Computed band gap, effective hole mass and effective electron mass for crystals that contain indium

This entry records the band gap, effective hole mass and effective electron mass of 6 crystals that contain indium. The values came from PBEsol calculations run in GPAW 26.7.0. The calculations started from structures already relaxed with PBE. Mean atomic mass was not a result of the runs. It was worked out from each formula.

```
crystal     structure  mean atomic mass (u)  band gap (eV)  hole mass (mₑ)  electron mass (mₑ)
Al2In2AsP3         Cm                  56.4            0.9             0.2                0.09
InTlTe2        I4/mcm                 143.6            0.5             0.4                0.17
InCu7O4          C2/m                  52.0            0.5             1.4                0.21
InHO2          Pmn2_1                  37.0            1.7             1.0                0.22
AlInCu2S4       P-3m1                  49.6            1.3             0.8                0.23
Sc2GaInO6       P-3m1                  37.0            1.9             0.7                0.28
```

A larger band gap tended to go with a lower mean atomic mass in this table. One case ran the other way: Al2In2AsP3, with the larger band gap (0.9 eV against 0.5 eV for InCu7O4), had a mean atomic mass of 56.4 u, higher than the 52.0 u of InCu7O4. Measured band gaps are usually larger than those from PBEsol.